We start with a table of 9 crystals of space group Pm-3m. Its columns show the density of states near the Fermi level, linear thermal expansion coefficient at 300 K and shear modulus, each calculated with Quantum ESPRESSO 7.5 at the PBEsol level.

```
crystal,DOS within 0.2 eV of the Fermi level (states/eV per atom),linear thermal expansion at 300 K (×10⁻⁶/K),shear modulus (GPa)
Sc3InO,0.6,10.8,70.80
Sc3AlO,0.6,10.0,71.66
MgNi3C,0.9,8.4,64.28
Sc3InC,0.1,8.1,88.19
ZrTi3N4,0.4,6.9,185.75
Zr3TiN4,0.4,6.5,167.47
ZrHf3N4,0.3,6.0,167.64
Hf3NbC4,0.2,5.7,202.65
TaO,0.3,4.8,181.81
```

As a rule, crystals with a larger linear thermal expansion coefficient at 300 K have a lower shear modulus, though there are exceptions. Not every pair follows this. The shear modulus of ZrTi3N4 (185.75 GPa) is higher than that of ZrHf3N4 (167.64 GPa), even though ZrTi3N4 has a larger linear thermal expansion coefficient at 300 K, 6.9 ×10⁻⁶/K against 6.0 ×10⁻⁶/K. Of the crystals in the table, Hf3NbC4 has the highest shear modulus, at 202.65 GPa, and MgNi3C has the lowest, at 64.28 GPa. Splitting the table in two is useful here: the 3 crystals that contain scandium average 76.88 GPa in shear modulus, and the others average 161.60 GPa.